Set out below are the layer spacing and ionisation energy of 7 sheets that contain selenium. Every value was calculated with VASP 6.6.1, using PBE+D3(BJ).

| crystal | form | layer spacing (Å) | ionisation energy (eV) |
|---|---|---|---|
| Sb2Se3 | turned 180°, Se over Se | 10.41 | 5.21 |
| HfPt3Se8 | 2 layers | 5.41 | 5.01 |
| GeSnSe4 | 3 layers | 5.95 | 5.71 |
| HfSe2 | turned 180°, Se over a hollow | 6.28 | 6.04 |
| Zr3Se2S4 | 2 layers | 5.88 | 5.92 |
| Bi4Se3S3 | 2 layers | 9.38 | 5.78 |
| WSe2 | turned 180°, Se over Se | 6.99 | 5.06 |

The layer spacing does not appear to follow the ionisation energy in any consistent way here. The ionisation energy ranges from 5.01 eV for HfPt3Se8 to 6.04 eV for HfSe2.